Calculations with AM05 in VASP gave the mean nearest-neighbour distance and density listed here for 15 crystals of space group Cmmm.

```
crystal,mean nearest-neighbour distance (Å),density (g/cm³)
Li7Ge2,2.60,2.371
Li7Sn2,2.74,2.991
Li7Pb2,2.80,4.580
Al3Ag,2.82,4.830
Sn4TeSeS2,2.95,5.851
MgIn2,3.02,5.865
HfTiSi2O8,1.84,5.910
VCoSe4,2.35,6.346
Zr4CN3,2.28,7.238
Pb4TeSeS2,3.03,7.943
Hf3TiSi4,2.59,8.084
TaAl2,2.72,8.239
FeNi2Sn3,2.56,8.818
FeIr2Sn3,2.67,11.768
Ag3Au,2.86,12.958
```

The values showed no evident connection between mean nearest-neighbour distance and density. Along Li7Ge2 2.60 Å, Li7Sn2 2.74 Å, Li7Pb2 2.80 Å, with one element stepping down its group, each step raised the mean nearest-neighbour distance.

Although Al3Ag and Ag3Au were nearly equal in mean nearest-neighbour distance (2.82 Å, 2.86 Å), the density was 4.830 g/cm³ for Al3Ag and 12.958 g/cm³ for Ag3Au. The mean nearest-neighbour distance ranged from 1.84 Å for HfTiSi2O8 to 3.03 Å for Pb4TeSeS2.

These calculations did not show whether all of these crystals can be made, and some exist only on paper.